# Calculated degree of spin polarisation near the Fermi level, net spin moment per atom and lattice parameter a of crystals with the cubic perovskite structure

Calculated values of the degree of spin polarisation near the Fermi level, net spin moment per atom and lattice parameter a for 9 crystals with the cubic perovskite structure are summarized below. The calculations used PBEsol as implemented in VASP.

| crystal | degree of spin polarisation (%) | net moment per atom (μB) | a (Å) |
|---|---|---|---|
| NdFeO3 | 58.20 | 1.2 | 3.77 |
| SmCuO3 | 85.41 | 1.0 | 3.77 |
| KCrF3 | 100.00 | 0.8 | 4.12 |
| CaFeO3 | 33.71 | 0.7 | 3.73 |
| BaMnO3 | 99.36 | 0.6 | 3.90 |
| NdCuO3 | 87.82 | 0.6 | 3.77 |
| InFeO3 | 52.25 | 0.5 | 3.74 |
| CrPbO3 | 99.02 | 0.4 | 3.83 |
| GaCoO3 | 63.11 | 0.3 | 3.64 |

The lattice parameter a ranges from 3.64 Å for GaCoO3 to 4.12 Å for KCrF3. The lattice parameter a and the degree of spin polarisation near the Fermi level broadly rise together: a larger lattice parameter a usually goes with a higher degree of spin polarisation near the Fermi level. An example that departs from the trend is InFeO3. Its lattice parameter a of 3.74 Å lies above the 3.64 Å of GaCoO3, yet its degree of spin polarisation near the Fermi level is lower: 52.25 % against 63.11 %.